## Density and volume per atom for crystals that contain antimony

I ran PBEsol calculations in the unnamed plane-wave code for 6 crystals that contain antimony, and the table gives the resulting density and volume per atom. Unlike the other columns, the mean atomic mass is taken from the formula rather than from any calculation.

| crystal | density (g/cm³) | mean atomic mass (u) | volume per atom (Å³) |
|---|---|---|---|
| Sb2S3 (Pnma) | 4.8 | 67.9 | 23.6 |
| Mn3Sb (Fm-3m) | 9.3 | 71.6 | 12.8 |
| Al3Ga5Sb8 (R3m) | 5.1 | 87.7 | 28.8 |
| InSb (CsCl type) | 7.6 | 118.3 | 25.9 |
| TmSb (rock salt) | 8.2 | 145.3 | 29.5 |
| HgSb (zinc blende) | 8.2 | 161.2 | 32.8 |

- The volume per atom ranges from 12.8 Å³ for Mn3Sb to 32.8 Å³ for HgSb.
- The mean atomic mass and the volume per atom broadly rise together. Crystals with a higher mean atomic mass mostly also have a larger volume per atom.
- An exception is Mn3Sb: its mean atomic mass (71.6 u) is higher than that of Sb2S3 (67.9 u), yet its volume per atom (12.8 Å³) is smaller than that of Sb2S3 (23.6 Å³).